## Crystals of space group R-3c: mean nearest-neighbour distance, minimum optical phonon frequency and maximum zone-centre phonon frequency without LO shift

This table gathers the mean nearest-neighbour distance, minimum optical phonon frequency and maximum zone-centre phonon frequency without LO shift of 7 crystals of space group R-3c, all computed at the SevenNet-l3i5 level with SevenNet.

```json
[
  {"crystal": "Al2O3", "mean nearest-neighbour distance (Å)": 1.8735, "min. optical phonon at Γ (cm⁻¹)": 285.9, "max. phonon at Γ, no LO shift (cm⁻¹)": 716},
  {"crystal": "Ga2O3", "mean nearest-neighbour distance (Å)": 1.9512, "min. optical phonon at Γ (cm⁻¹)": 137.8, "max. phonon at Γ, no LO shift (cm⁻¹)": 642},
  {"crystal": "In2O3", "mean nearest-neighbour distance (Å)": 2.1577, "min. optical phonon at Γ (cm⁻¹)": 117.0, "max. phonon at Γ, no LO shift (cm⁻¹)": 570},
  {"crystal": "Ni2CuSn3", "mean nearest-neighbour distance (Å)": 2.5358, "min. optical phonon at Γ (cm⁻¹)": 44.6, "max. phonon at Γ, no LO shift (cm⁻¹)": 238},
  {"crystal": "GaInSe3", "mean nearest-neighbour distance (Å)": 2.5990, "min. optical phonon at Γ (cm⁻¹)": -79.9, "max. phonon at Γ, no LO shift (cm⁻¹)": 221},
  {"crystal": "TiBiO3", "mean nearest-neighbour distance (Å)": 2.0998, "min. optical phonon at Γ (cm⁻¹)": -103.2, "max. phonon at Γ, no LO shift (cm⁻¹)": 567},
  {"crystal": "YTiO3", "mean nearest-neighbour distance (Å)": 2.0664, "min. optical phonon at Γ (cm⁻¹)": -134.2, "max. phonon at Γ, no LO shift (cm⁻¹)": 517}
]
```

Where the maximum zone-centre phonon frequency without LO shift is higher, the mean nearest-neighbour distance is generally smaller. The tendency does not hold everywhere. For In2O3, the maximum zone-centre phonon frequency without LO shift is 570 cm⁻¹, above the 517 cm⁻¹ of YTiO3, but the mean nearest-neighbour distance of In2O3, 2.1577 Å, is larger than that of YTiO3, 2.0664 Å. Replacing one element by its heavier neighbours in the same group raises the mean nearest-neighbour distance each time: Al2O3 1.8735 Å, Ga2O3 1.9512 Å, In2O3 2.1577 Å. The mean nearest-neighbour distance ranges from 1.8735 Å for Al2O3 to 2.5990 Å for GaInSe3. A negative entry among the phonon frequencies above should be read as an imaginary frequency. Such a frequency shows that the crystal is not stable in the arrangement considered here.